## Results for formation energy, lattice parameter a and minimum optical phonon frequency of crystals of space group R3m that contain carbon

The following table gives the calculated formation energy, lattice parameter a and minimum optical phonon frequency of 6 crystals of space group R3m that contain carbon. The calculations were carried out with rVV10 in the unnamed code.

| crystal | formation energy (eV/atom) | a (Å) | min. optical phonon at Γ (cm⁻¹) |
|---|---|---|---|
| HfSiSnC | 0.26 | 3.17 | 23.1 |
| SiSnPbC | 0.20 | 3.23 | 29.7 |
| SnPbTeC | 0.75 | 4.09 | 34.9 |
| GePbTeC | 0.70 | 3.97 | 48.1 |
| SiPbTeC | 0.61 | 3.90 | 52.8 |
| B2TeC | 0.78 | 3.12 | 147.3 |

The highest minimum optical phonon frequency in the table is found for B2TeC (147.3 cm⁻¹), and the lowest minimum optical phonon frequency for HfSiSnC (23.1 cm⁻¹). Crystals with a higher formation energy tend to have a higher minimum optical phonon frequency as well. An exception is provided by SnPbTeC and SiPbTeC. The formation energy is higher for SnPbTeC, at 0.75 eV/atom compared with 0.61 eV/atom, yet the minimum optical phonon frequency of SnPbTeC is lower, at 34.9 cm⁻¹ compared with 52.8 cm⁻¹. Some of these crystals exist only on paper, and calculations of this kind do not show which of them can be made.